## Crystals of space group P-4m2 and their calculated elastic constant C33, shear modulus and elastic constant C12

The following table gives the calculated elastic constant C33, shear modulus and elastic constant C12 for each of 15 crystals of space group P-4m2. All values were obtained with SevenNet-0 in SevenNet 0.13.0.

<table>
<tr><th>crystal</th><th>C33 (GPa)</th><th>shear modulus (GPa)</th><th>C12 (GPa)</th></tr>
<tr><td>Rb3K3Cu2O2</td><td>34</td><td>10</td><td>11.0</td></tr>
<tr><td>Ca2MnFeSi2</td><td>18</td><td>25</td><td>24.7</td></tr>
<tr><td>Mg2SeS</td><td>67</td><td>19</td><td>25.2</td></tr>
<tr><td>In2SbAs</td><td>56</td><td>13</td><td>29.1</td></tr>
<tr><td>MgCdS2</td><td>67</td><td>18</td><td>30.9</td></tr>
<tr><td>In6AsP5</td><td>86</td><td>28</td><td>33.1</td></tr>
<tr><td>Ga2SbP</td><td>82</td><td>20</td><td>33.9</td></tr>
<tr><td>SiSn3</td><td>68</td><td>15</td><td>36.4</td></tr>
<tr><td>Al3CuAs2Se2</td><td>90</td><td>27</td><td>38.1</td></tr>
<tr><td>Si7Sn</td><td>113</td><td>38</td><td>44.5</td></tr>
<tr><td>Si7Ge</td><td>136</td><td>45</td><td>50.4</td></tr>
<tr><td>KMnCuN2</td><td>94</td><td>17</td><td>52.7</td></tr>
<tr><td>Mg2CuAgAs2</td><td>108</td><td>12</td><td>69.8</td></tr>
<tr><td>ZrHf3Se8</td><td>137</td><td>17</td><td>109.3</td></tr>
<tr><td>Fe2Co3Cu3</td><td>190</td><td>45</td><td>161.3</td></tr>
</table>

Among these crystals, Fe2Co3Cu3 has the highest elastic constant C33 and Ca2MnFeSi2 the lowest. A higher elastic constant C12 is generally accompanied by a higher elastic constant C33 in this table. The tendency does not hold in every case. Compare SiSn3 and In6AsP5: the former has the higher elastic constant C12 (36.4 GPa against 33.1 GPa), but its elastic constant C33 is lower (68 GPa against 86 GPa).